**Films with (10-10) faces: work function and maximum atomic spin moment**

This entry collects calculated values of the work function and maximum atomic spin moment for 9 films with (10-10) faces. All calculations were carried out in SIESTA 5.4.2 at the PBEsol level. Relaxation of the crystal structures had been carried out beforehand with PBE.

| crystal | crystal structure | film | work function (eV) | max. spin moment of an atom (μB) |
|---|---|---|---|---|
| Zr2VN3(10-10) | – | 8 Å, V at the surface | 3.152 | 1.0 |
| Co2Pd(10-10) | P6_3/mmc | 14.5 Å | 4.345 | 2.0 |
| CoRh(10-10) | R-3m | 6.1 Å | 4.428 | 2.1 |
| Co2Rh(10-10) | CdI2 type | 11.3 Å | 4.437 | 2.0 |
| MnCdTe2(10-10) | P-3m1 | 3.7 Å | 4.599 | 4.3 |
| CoRu(10-10) | P-3m1 | 9.2 Å | 4.634 | 1.8 |
| NbMnAs2(10-10) | P-3m1 | 12.4 Å | 4.750 | 3.6 |
| CrSb(10-10) | NiAs type | 7.0 Å | 4.809 | 3.2 |
| NiAu(10-10) | R-3m | 6.5 Å | 5.058 | 0.7 |

The maximum atomic spin moment ranges from 0.7 μB for NiAu(10-10) to 4.3 μB for MnCdTe2(10-10). The values of the maximum atomic spin moment and of the work function appear largely unrelated in the present selection.